Here we collect 15 crystals that contain oxygen. For each, the transverse speed of sound and elastic constant C11 were calculated with SevenNet-l3i5, using SevenNet.

```
crystal             structure  transverse speed of sound (km/s)  C11 (GPa)
KBiO2                    R-3m                               2.2        131
BaCaRu2O6              P4/mmm                               2.9        252
ScInO3       cubic perovskite                               2.4        204
AlFe3O6                    R3                               4.3        248
ScGaCu2O4               P-3m1                               3.0        191
ZrSnO3                    R3m                               2.7        202
Ba2TaAlO6              P4/mmm                               3.7        291
CaGaO                  P4/nmm                               2.6        138
Ba2TiVO6               P4/mmm                               3.4        202
ZrHfGe2O6              P4/mmm                               3.1        238
ZnCd4O5                  R-3m                               2.2        176
Ba2ZrRuO6               Fm-3m                               3.5        284
BaSr5GaBiO2            P4/mmm                               1.8         49
MgSc3O                  Pm-3m                               3.4        139
YAsO4                I4_1/amd                               3.4        213
```

There is a general tendency for the transverse speed of sound to be higher in crystals whose elastic constant C11 is higher. Not every pair follows this. Although ScInO3 has a higher elastic constant C11 than MgSc3O (204 GPa against 139 GPa), its transverse speed of sound is lower (2.4 km/s against 3.4 km/s). Likewise, BaCaRu2O6 and Ba2TiVO6 do not follow the tendency. With 252 GPa, the elastic constant C11 of BaCaRu2O6 is higher than the 202 GPa of Ba2TiVO6, but its transverse speed of sound of 2.9 km/s is lower than the 3.4 km/s found for Ba2TiVO6. If we separate out the 3 crystals that contain gallium, their transverse speed of sound averages 2.5 km/s. For the rest, the average is 3.1 km/s. The elastic constant C11 of BaCaRu2O6 (252 GPa) is close to that of AlFe3O6 (248 GPa). Their transverse speed of sound, however, is quite different, 2.9 km/s for BaCaRu2O6 and 4.3 km/s for AlFe3O6.